The minimum direct gaps reported here for 10 crystals of space group C2/m are calculated values. I obtained them with vdW-DF, as implemented in SIESTA, and list them in the table. Before these calculations, I had relaxed all structures with r2SCAN. The mean atomic mass column requires no calculation, as it is determined by the formula of each crystal.

```
crystal	minimum direct gap (eV)	mean atomic mass (u)
Sc5AlN6	0.535	28.0
Sc5GaN6	0.582	31.5
Sc5InN6	0.626	35.3
SiGe4	0.649	63.7
SiGe3	0.675	61.5
Si2Ge	0.742	42.9
GaInCu2O4	0.884	47.0
GaInAg2O4	1.025	58.0
Li2GaInO4	3.288	32.8
Ca3V2O8	3.630	26.9
```

In this table I find no clear relation between the mean atomic mass and the minimum direct gap. The minimum direct gap increases steadily along the series Sc5AlN6 0.535 eV, Sc5GaN6 0.582 eV, Sc5InN6 0.626 eV, in which a single element moves down its group.